# Computed volume per atom, density and minimum direct gap for a set of crystals of space group Cmmm

The following table reports calculated volume per atom, density and minimum direct gap for 11 crystals of space group Cmmm. The calculations were made with PBEsol, and VASP was used throughout. The column of mean atomic mass is derived from the chemical formulae rather than from the calculations.

| crystal | volume per atom (Å³) | density (g/cm³) | mean atomic mass (u) | minimum direct gap (eV) |
|---|---|---|---|---|
| HgPt3O6 | 11.870 | 12.34 | 88.2 | 0.2 |
| CdPt3O6 | 11.678 | 11.29 | 79.4 | 0.2 |
| ZnPt3O6 | 11.153 | 11.12 | 74.7 | 0.3 |
| AlGaIn2N4 | 11.117 | 7.14 | 47.8 | 0.7 |
| CsAsI4 | 48.309 | 4.10 | 119.2 | 1.0 |
| Cs2Pb2IBr5 | 41.962 | 4.78 | 120.7 | 1.5 |
| LaTaO4 | 14.595 | 7.28 | 64.0 | 2.7 |
| Ca3CdO4 | 13.417 | 4.59 | 37.1 | 2.8 |
| La2YAl3O9 | 10.465 | 6.26 | 39.4 | 3.4 |
| Sr2Cl2O | 23.344 | 3.73 | 52.4 | 3.7 |
| Al7InN8 | 8.870 | 4.86 | 26.0 | 3.8 |

Taken as a whole, the table shows a lower density for crystals whose minimum direct gap is larger. An exception is found in La2YAl3O9 and CsAsI4. The minimum direct gap of La2YAl3O9 is larger (3.4 eV against 1.0 eV), but its density, at 6.26 g/cm³, is higher than that of CsAsI4, at 4.10 g/cm³.